## Computed maximum atomic spin moment and gap between filled and empty levels for a set of point defects in crystals that contain aluminium

For 14 point defects in crystals that contain aluminium, the maximum atomic spin moment and gap between filled and empty levels listed here were obtained from calculations with PBE0, carried out in the unnamed code. These calculations start from structures that had been relaxed with PBEsol.

| crystal | crystal structure | defect | max. spin moment of an atom (μB) | gap between filled and empty levels (eV) |
|---|---|---|---|---|
| Al2O3 | C2/m | Al vacancy (6-fold site), cell of 29 atoms | 0.64 | 1.412 |
| InAlN2 | Cm | C-doped, cell of 36 atoms | 0.38 | 1.601 |
| AlGaO3 | Cm | Pb-doped, cell of 30 atoms | 0.16 | 1.548 |
| ScZnAlO4 | R3m | Zn vacancy, cell of 27 atoms | 0.52 | 1.732 |
| ScAl2GaN4 | Pm | C-doped, +3% biaxial strain in the (010) plane, cell of 32 atoms | 0.44 | 2.674 |
| Al4SnO8 | C2/m | Al vacancy (4-fold site), cell of 25 atoms | 0.59 | 0.838 |
| Ga3AlN4 | Cm | Fe-doped, cell of 32 atoms | 3.74 | 3.954 |
| LaAlO3 | R-3c | Pb-doped, cell of 40 atoms | 0.21 | 1.517 |
| Li2VAlO4 | Pmmn | Li vacancy, cell of 31 atoms | 1.33 | 0.000 |
| AlIn3S6 | R3 | Pb-doped, cell of 40 atoms | 0.15 | 0.722 |
| ScAl2InO6 | R3 | Zn-doped, cell of 40 atoms | 0.11 | 0.000 |
| AlAsN2O | Cc | Hg-doped, cell of 30 atoms | 0.37 | 1.824 |
| TaNbAl2N4O2 | P1 | N vacancy (site 1 of 4), cell of 29 atoms | 0.16 | 1.851 |
| Al2GaInO6 | Cm | Pb-doped, cell of 40 atoms | 0.15 | 1.535 |

Of the crystals listed, 5 contain nitrogen. Their mean gap between filled and empty levels is 2.381 eV, compared with 1.034 eV for the others. For the crystals listed, knowledge of the gap between filled and empty levels gives little indication of the maximum atomic spin moment.